# Calculated formation energy and effective hole mass of crystals that contain nitrogen

Below are calculated values for 11 crystals that contain nitrogen. The table gives the formation energy and effective hole mass, computed with PBE in CP2K 2026.2.

```
crystal	formation energy (eV/atom)	hole mass (mₑ)
HfTiW2N4O4 (Cm)	-1.7159	2.26
YAlN2 (P3m1)	-1.2375	1.88
ZnSiN2 (Pna2_1)	-0.7782	1.16
KLiZrN2 (P-4m2)	-0.8830	1.14
Sc2GaN3 (Cm)	-1.3043	0.49
ScAlGaN3 (Imm2)	-1.0199	0.49
Y3Sc2InN6 (Cm)	-1.4698	0.40
Ga2B3P2N3 (Cm)	-0.3252	0.36
InBN2 (Cm)	0.1391	0.36
Ga4InN5 (R3m)	-0.2780	0.33
AlGa2P2N (Imm2)	-0.4438	0.19
```

The largest effective hole mass belongs to HfTiW2N4O4, at 2.26 mₑ. The smallest belongs to AlGa2P2N, at 0.19 mₑ. Crystals with a higher formation energy mostly have a smaller effective hole mass. ZnSiN2 and Y3Sc2InN6 go against this. ZnSiN2 has a higher formation energy (-0.7782 eV/atom against -1.4698 eV/atom), yet its effective hole mass is larger (1.16 mₑ against 0.40 mₑ). Of the crystals in the table, 5 contain gallium. They average 0.37 mₑ in effective hole mass. The remaining crystals average 1.20 mₑ.